Computed lattice parameter a and density for crystals of space group P4/nmm that contain fluorine

The data set covers 6 crystals of space group P4/nmm that contain fluorine. For each of them it gives the lattice parameter a and density, calculated with CHGNet 0.3.0 using the chgnet package.

```
crystal   a (Å)  density (g/cm³)
MnPbAsF  3.9457             7.89
PbClF    4.1750             6.91
SrCuTeF  4.2514             5.72
BaCoSbF  4.3929             6.05
BaMnSbF  4.5420             5.33
BaCdSbF  4.5706             5.98
```

The largest lattice parameter a in the table belongs to BaCdSbF, at 4.5706 Å, and the smallest to MnPbAsF, at 3.9457 Å. A larger lattice parameter a usually comes with a lower density in this table, with some exceptions. For BaCoSbF and SrCuTeF the tendency is reversed: lattice parameter a 4.3929 Å against 4.2514 Å, density 6.05 g/cm³ against 5.72 g/cm³, so BaCoSbF has the larger lattice parameter a but the higher density. Averaged over the 3 crystals that contain antimony, the lattice parameter a is 4.5018 Å, against 4.1240 Å for the rest.